### Results for crystals that contain sulfur: mean nearest-neighbour distance, Poisson's ratio and shear modulus

For 15 crystals that contain sulfur, I calculated the mean nearest-neighbour distance, Poisson's ratio and shear modulus with PET-MAD-S 1.6+D3(BJ), using UPET. The values are collected below.

| crystal | structure | mean nearest-neighbour distance (Å) | Poisson's ratio | shear modulus (GPa) |
|---|---|---|---|---|
| Rb8Se3S | Pm-3m | 3.387 | 0.32 | 7 |
| Ga3In5Se6S2 | P3m1 | 2.540 | 0.27 | 17 |
| TiS3 | P2_1/m | 2.239 | 0.24 | 25 |
| Ga2SeS | Cm | 2.362 | 0.25 | 20 |
| WS2 | P6_3/mmc | 2.408 | 0.23 | 46 |
| In4TeSeS2 | Cm | 2.585 | 0.27 | 14 |
| Na8SeS3 | Pm-3m | 2.810 | 0.23 | 19 |
| InS | C2/m | 2.534 | 0.26 | 20 |
| Ge4SeS7 | P3m1 | 2.419 | 0.28 | 24 |
| In4SeS3 | P3m1 | 2.552 | 0.28 | 16 |
| ZrPtSe2S2 | Pm | 2.479 | 0.25 | 21 |
| WMo3S8 | Pmm2 | 2.404 | 0.21 | 45 |
| ZnHg3SeS3 | Pm | 2.453 | 0.37 | 16 |
| Ga3Te2S | C2/m | 2.465 | 0.23 | 15 |
| Mg7CdTe2Se2S4 | Pm | 2.505 | 0.34 | 18 |

Crystals with a larger mean nearest-neighbour distance tend to have a lower shear modulus, although the trend is not strict. This does not hold for Na8SeS3 and Ga3Te2S. Although the mean nearest-neighbour distance of Na8SeS3 is larger (2.810 Å compared with 2.465 Å), its shear modulus is higher (19 GPa compared with 15 GPa). A comparison of InS with ZnHg3SeS3 also runs against the trend. With 2.534 Å against 2.453 Å, InS has the larger mean nearest-neighbour distance, but its shear modulus of 20 GPa is higher than that of ZnHg3SeS3, which is 16 GPa.